Crystals of space group R-3m that contain molybdenum: calculated maximum zone-centre phonon frequency without LO shift, formation energy and minimum optical phonon frequency

This table collects the maximum zone-centre phonon frequency without LO shift, formation energy and minimum optical phonon frequency of 9 crystals of space group R-3m that contain molybdenum. Each value was calculated in VASP 6.6.1 with PBEsol.

\begin{tabular}{lrrr}
\hline
crystal & max. phonon at Γ, no LO shift (cm⁻¹) & formation energy (eV/atom) & min. optical phonon at Γ (cm⁻¹) \\
\hline
NaMoO2 & 631.51 & -1.760 & 191 \\
TiMo3 & 281.44 & -0.113 & 184 \\
NbMo & 234.26 & 0.266 & 176 \\
Ta2Mo3 & 242.68 & -0.171 & 155 \\
ZrMoSi2 & 364.56 & -0.297 & 148 \\
ZrMoN2 & 551.80 & -1.142 & 127 \\
VMoN2 & 610.15 & -0.737 & 112 \\
VMoC2 & 712.54 & -0.240 & 103 \\
RuMoN2 & 501.65 & 0.148 & -108 \\
\hline
\end{tabular}

The highest formation energy in the table belongs to NbMo (0.266 eV/atom), the lowest to NaMoO2 (−1.760 eV/atom). The formation energy and the maximum zone-centre phonon frequency without LO shift tend to move in opposite directions: where the formation energy is higher, the maximum zone-centre phonon frequency without LO shift is mostly lower. The trend does not hold for VMoC2 and ZrMoN2. Although the formation energy of VMoC2 is higher, at −0.240 eV/atom compared with −1.142 eV/atom, its maximum zone-centre phonon frequency without LO shift is higher: 712.54 cm⁻¹ against 551.80 cm⁻¹. Where the table shows a negative phonon frequency, the mode is imaginary. This implies that the structure is not a stable one as it stands.